The maximum shift of a host atom and outward shift of the neighbours of 13 point defects in crystals that contain silicon are given below. These values come from calculations with PBEsol in VASP.

```
crystal    crystal structure                                                      defect  max. shift of a host atom (Å)  mean outward shift of neighbours (Å)
TiSiC2                P6_3mc  Si-on-C antisite (next to 3 Si and 1 Ti), cell of 32 atoms                           0.71                                  0.31
Si7C                   P-4m2                          Si-on-C antisite, cell of 32 atoms                           0.30                                  0.29
Si5GeN8                F-43m                  Si vacancy (6-fold site), cell of 27 atoms                           0.22                                  0.16
Si2GeC3                   Cm                  Si vacancy (site 1 of 4), cell of 35 atoms                           0.21                                  0.10
SiP                        –     Si-on-P antisite (site 1 of 3), sheet, cell of 36 atoms                           0.14                                  0.09
Si3Ge                     C2                         Si-on-Ge antisite, cell of 24 atoms                           0.04                                 −0.03
NiSi3P4                I-42m                          Ni-on-P antisite, cell of 32 atoms                           0.48                                 −0.04
CrSi2                 P6_222                                Si vacancy, cell of 26 atoms                           0.21                                 −0.05
TiNiSi4                 R-3m                                Ni vacancy, cell of 23 atoms                           0.21                                 −0.06
LaRhSi3                 I4mm                                Rh vacancy, cell of 24 atoms                           0.18                                 −0.09
Si9Ge                    R3m                  Si vacancy (site 5 of 9), cell of 39 atoms                           0.52                                 −0.16
Si5Ge4Sn3               P3m1                  Si vacancy (site 4 of 5), cell of 35 atoms                           0.44                                 −0.17
SiO2                      P1                   O vacancy (site 5 of 8), cell of 23 atoms                           0.31                                 −0.28
```

The largest maximum shift of a host atom in the table belongs to the Si-on-C antisite in TiSiC2, at 0.71 Å. The smallest belongs to the Si-on-Ge antisite in Si3Ge, at 0.04 Å. Plotting the maximum shift of a host atom against the outward shift of the neighbours would give a scattered picture. In this table the two show no clear connection.